For 7 crystals of space group I4mm, mean nearest-neighbour distance and formation energy were computed with MACE 0.3.16 at the MACE-MPA-0 level and are collected below. Mean atomic masses follow directly from the chemical formulae and were not computed.

| crystal | mean atomic mass (u) | mean nearest-neighbour distance (Å) | formation energy (eV/atom) |
|---|---|---|---|
| YSc3In3N7 | 48 | 2.2780 | -0.919 |
| HfTiSn2O6 | 56 | 2.0189 | -2.542 |
| ZrTi3CrN5 | 36 | 2.0740 | -1.457 |
| YSc3Al3N7 | 29 | 2.0556 | -1.466 |
| YSc3Ga3N7 | 38 | 2.0800 | -1.019 |
| SrPCl | 51 | 2.5547 | -0.948 |
| Ni6SbTe2 | 81 | 2.5478 | -0.176 |

Crystals with a larger mean nearest-neighbour distance tend to have a higher formation energy as well. Compared with YSc3In3N7, SrPCl has a larger mean nearest-neighbour distance (2.5547 Å versus 2.2780 Å) and yet a lower formation energy (-0.948 eV/atom versus -0.919 eV/atom). Down the group in the series YSc3Al3N7 2.0556 Å, YSc3Ga3N7 2.0800 Å, YSc3In3N7 2.2780 Å, mean nearest-neighbour distance rises at each step. Across the set, mean nearest-neighbour distance spans 2.0189 Å (HfTiSn2O6) to 2.5547 Å (SrPCl).